## Point defects in crystals that contain aluminium: maximum gap near the Fermi level and maximum atomic spin moment

This page collects maximum gap near the Fermi level and maximum atomic spin moment for 8 point defects in crystals that contain aluminium. All values come from HSE06 calculations in the unnamed plane-wave code. We relax the crystal structures with PBEsol before these calculations.

| crystal | crystal structure | defect | max. gap near the Fermi level (eV) | max. spin moment of an atom (μB) |
|---|---|---|---|---|
| AlIn2SbP2 | Imm2 | In vacancy (next to 4 P), cell of 29 atoms | 0.8 | 0.1 |
| GaAlN2 | P3m1 | Al vacancy (site 1 of 3), cell of 47 atoms | 1.1 | 0.6 |
| Ti2AlCuO6 | R3 | Li interstitial, cell of 41 atoms | 1.2 | 0.5 |
| ScAlN2 | P3m1 | C-doped, cell of 36 atoms | 3.1 | 0.4 |
| AlN | zinc blende | C-doped, cell of 54 atoms | 3.3 | 0.4 |
| NbAlO4 | Pnc2 | Si-doped, cell of 24 atoms | 3.6 | 0.2 |
| ScAlIn2O6 | R3 | Zn-doped, cell of 40 atoms | 3.7 | 0.2 |
| Li2AlGaO4 | C2/m | Al vacancy, cell of 31 atoms | 5.1 | 0.5 |

Of all crystals in the table, the Al vacancy in Li2AlGaO4 has the largest maximum gap near the Fermi level (5.1 eV) and the In vacancy in AlIn2SbP2 the smallest (0.8 eV). Across the table, maximum atomic spin moment and maximum gap near the Fermi level vary without a clear pattern between them. The 4 crystals that contain oxygen have a mean maximum gap near the Fermi level of 3.4 eV, the others one of 2.1 eV.